# Maximum shift of a host atom, outward shift of the neighbours and defect formation energy of point defects in crystals that contain platinum

The table below lists the maximum shift of a host atom, outward shift of the neighbours and defect formation energy of 15 point defects in crystals that contain platinum, as calculated with PBEsol in VASP 6.6.1.

<table>
<tr><th>crystal</th><th>crystal structure</th><th>defect</th><th>max. shift of a host atom (Å)</th><th>mean outward shift of neighbours (Å)</th><th>defect formation energy (eV)</th></tr>
<tr><td>PtSnS4</td><td>Imma</td><td>Sn-on-Pt antisite, cell of 24 atoms</td><td>0.202</td><td>0.18</td><td>-0.094</td></tr>
<tr><td>Li4Pd3Pt3B2</td><td>P2_1</td><td>Li-on-Pt antisite (site 1 of 3), cell of 24 atoms</td><td>0.281</td><td>0.22</td><td>0.309</td></tr>
<tr><td>Pt3Se4S2</td><td>C2/m</td><td>Pt-on-S antisite, cell of 27 atoms</td><td>0.263</td><td>-0.02</td><td>0.586</td></tr>
<tr><td>NiPtSi2</td><td>P4mm</td><td>Si vacancy (next to 4 Ni, 2 Pt and 4 Si), cell of 31 atoms</td><td>0.113</td><td>0.00</td><td>1.011</td></tr>
<tr><td>PtTeSe</td><td>P3m1</td><td>Pt-on-Te antisite, cell of 27 atoms</td><td>0.249</td><td>-0.09</td><td>1.427</td></tr>
<tr><td>HfPtSi</td><td>Pnma</td><td>Pt-on-Si antisite, cell of 24 atoms</td><td>0.181</td><td>0.04</td><td>1.481</td></tr>
<tr><td>PtRuRe2Si2</td><td>Pmn2_1</td><td>Pt vacancy, cell of 23 atoms</td><td>0.343</td><td>-0.28</td><td>1.585</td></tr>
<tr><td>YPt2Si2</td><td>P4/nmm</td><td>Si vacancy (4-fold site), cell of 29 atoms</td><td>0.098</td><td>-0.10</td><td>1.618</td></tr>
<tr><td>YPtSb</td><td>half-Heusler</td><td>Pt vacancy, cell of 23 atoms</td><td>0.170</td><td>-0.07</td><td>1.674</td></tr>
<tr><td>CuPt</td><td>R-3m</td><td>Pt vacancy, cell of 31 atoms</td><td>0.058</td><td>-0.05</td><td>1.755</td></tr>
<tr><td>PtMo3</td><td>Pm-3n</td><td>Mo vacancy, cell of 31 atoms</td><td>0.121</td><td>-0.05</td><td>2.408</td></tr>
<tr><td>TlPt5Si</td><td>P4/mmm</td><td>Tl vacancy, +2.25% biaxial strain in the (001) plane, cell of 27 atoms</td><td>0.133</td><td>-0.08</td><td>2.522</td></tr>
<tr><td>Pt2Sn3</td><td>P6_3/mmc</td><td>Sn-on-Pt antisite, cell of 30 atoms</td><td>0.229</td><td>0.15</td><td>2.883</td></tr>
<tr><td>PtSb2</td><td>Pa-3</td><td>Pt-on-Sb antisite, cell of 24 atoms</td><td>0.280</td><td>-0.05</td><td>3.357</td></tr>
<tr><td>TiPtSi</td><td>Pnma</td><td>Si-on-Ti antisite, cell of 24 atoms</td><td>0.205</td><td>0.01</td><td>3.657</td></tr>
</table>

Of the crystals listed, the Li-on-Pt antisite in Li4Pd3Pt3B2 has the largest outward shift of the neighbours, at 0.22 Å, and the Pt vacancy in PtRuRe2Si2 the smallest outward shift of the neighbours, at -0.28 Å. Within this set of crystals, the outward shift of the neighbours does not appear to depend on the defect formation energy in any systematic way. Defect energies are reported for neutral defects, with atoms exchanged against the pure elements.